# Films with (0001) faces, density of states near the Fermi level and mean nearest-neighbour distance

The table lists the density of states near the Fermi level and mean nearest-neighbour distance of 11 films with (0001) faces, calculated with PBE in Quantum ESPRESSO.

```json
[
  {"crystal": "Cu(0001)", "crystal structure": "–", "film": "13 Å, Cu at the surface", "DOS within 0.2 eV of the Fermi level (states/eV per atom)": 0.35, "mean nearest-neighbour distance (Å)": 2.556},
  {"crystal": "Li(0001)", "crystal structure": "hcp", "film": "5.1 Å", "DOS within 0.2 eV of the Fermi level (states/eV per atom)": 0.54, "mean nearest-neighbour distance (Å)": 2.918},
  {"crystal": "FeCo2(0001)", "crystal structure": "P-3m1", "film": "6.2 Å", "DOS within 0.2 eV of the Fermi level (states/eV per atom)": 1.13, "mean nearest-neighbour distance (Å)": 2.489},
  {"crystal": "Ti(0001)", "crystal structure": "–", "film": "9 Å, Ti at the surface", "DOS within 0.2 eV of the Fermi level (states/eV per atom)": 1.74, "mean nearest-neighbour distance (Å)": 2.741},
  {"crystal": "Ag(0001)", "crystal structure": "P6_3/mmc", "film": "16.9 Å", "DOS within 0.2 eV of the Fermi level (states/eV per atom)": 0.29, "mean nearest-neighbour distance (Å)": 2.920},
  {"crystal": "GaAlP2(0001)", "crystal structure": "–", "film": "13 Å, Al at the surface", "DOS within 0.2 eV of the Fermi level (states/eV per atom)": 0.65, "mean nearest-neighbour distance (Å)": 2.348},
  {"crystal": "ScHf3(0001)", "crystal structure": "–", "film": "10 Å, Hf at the surface", "DOS within 0.2 eV of the Fermi level (states/eV per atom)": 1.32, "mean nearest-neighbour distance (Å)": 2.995},
  {"crystal": "TiAg(0001)", "crystal structure": "–", "film": "9 Å, Ag at the surface", "DOS within 0.2 eV of the Fermi level (states/eV per atom)": 1.09, "mean nearest-neighbour distance (Å)": 2.821},
  {"crystal": "Pb(0001)", "crystal structure": "–", "film": "15 Å, Pb at the surface", "DOS within 0.2 eV of the Fermi level (states/eV per atom)": 0.70, "mean nearest-neighbour distance (Å)": 3.480},
  {"crystal": "CuRh(0001)", "crystal structure": "–", "film": "8 Å, Rh at the surface", "DOS within 0.2 eV of the Fermi level (states/eV per atom)": 1.01, "mean nearest-neighbour distance (Å)": 2.523},
  {"crystal": "Au(0001)", "crystal structure": "hcp", "film": "12.2 Å", "DOS within 0.2 eV of the Fermi level (states/eV per atom)": 0.32, "mean nearest-neighbour distance (Å)": 2.921}
]
```

In the table, Pb(0001) has the largest mean nearest-neighbour distance, at 3.480 Å, and GaAlP2(0001) has the smallest mean nearest-neighbour distance, at 2.348 Å. Between the mean nearest-neighbour distance and the density of states near the Fermi level there is no clear relation in this data. For Cu(0001), the mean nearest-neighbour distance is 2.556 Å and the density of states near the Fermi level is 0.35 states/eV per atom. For CuRh(0001), these are 2.523 Å and 1.01 states/eV per atom. The mean nearest-neighbour distance is nearly the same, the density of states near the Fermi level clearly is not.